Below are the minimum direct gaps of 8 crystals that contain molybdenum. We calculated them with r2SCAN, using VASP. The geometries come from an earlier relaxation with LDA. Bear in mind that the mean atomic mass is not a computed value. The formula fixes it.

| crystal | structure | minimum direct gap (eV) | mean atomic mass (u) |
|---|---|---|---|
| Sr3Mo2O9 | R-3c | 3.196 | 42.8 |
| WMoO6 | P4mm | 0.461 | 47.0 |
| W3MoO12 | I4mm | 0.720 | 52.5 |
| MoO3 | Pna2_1 | 1.907 | 36.0 |
| MgMoN2 | P6_3/mmc | 2.102 | 37.1 |
| W3MoO12 | Cmmm | 0.588 | 52.5 |
| WMo2TeO12 | Imm2 | 1.442 | 43.5 |
| TiZnMoO6 | Cm | 2.340 | 33.9 |

Crystals with a larger minimum direct gap tend to have a lower mean atomic mass. The rule is not strict. Sr3Mo2O9 and MoO3 break the pattern. With 3.196 eV against 1.907 eV, Sr3Mo2O9 has the larger minimum direct gap. Its mean atomic mass of 42.8 u is higher than the 36.0 u of MoO3. Of all the crystals here, Sr3Mo2O9 has the largest minimum direct gap: 3.196 eV. At the other end sits WMoO6, with 0.461 eV.